Calculated values of density of states near the Fermi level, maximum shift of a host atom and defect formation energy for 6 point defects in crystals that contain titanium are collected in the table. All calculations used PBE and were run in VASP 6.6.1.

```
crystal	crystal structure	defect	DOS within 0.4 eV of the Fermi level (states/eV per atom)	max. shift of a host atom (Å)	defect formation energy (eV)
ZrTi3Si8	C222	Ti vacancy (site 1 of 2), cell of 23 atoms	0.44	0.14	3.97
HfTiN2	P-6m2	N vacancy, cell of 35 atoms	0.33	0.13	2.95
TiAl6W	C2/m	Al vacancy (next to 8 Al, 2 Ti and 2 W), cell of 23 atoms	0.38	0.11	1.61
Ti4Si3Ge	Fmmm	Ge-on-Ti antisite (site 2 of 2), cell of 32 atoms	0.63	0.19	1.46
TiCdNiTe4	–	Cd-on-Te antisite (next to 3 Ni and 3 Ti), sheet, cell of 28 atoms	0.81	0.19	1.03
Ti3TaSi2Ge2	Pmmm	Ta vacancy, cell of 31 atoms	0.65	0.14	0.98
```

Ordered by density of states near the Fermi level, the crystals fall roughly into the reverse order of defect formation energy. The trend does not hold for the Ti vacancy in ZrTi3Si8 relative to the N vacancy in HfTiN2. The density of states near the Fermi level is higher for the Ti vacancy in ZrTi3Si8 (0.44 states/eV per atom) than for the N vacancy in HfTiN2 (0.33 states/eV per atom), while the defect formation energy is higher for the Ti vacancy in ZrTi3Si8 (3.97 eV) than for the N vacancy in HfTiN2 (2.95 eV). The lowest defect formation energy, 0.98 eV, belongs to the Ta vacancy in Ti3TaSi2Ge2, and the highest, 3.97 eV, to the Ti vacancy in ZrTi3Si8.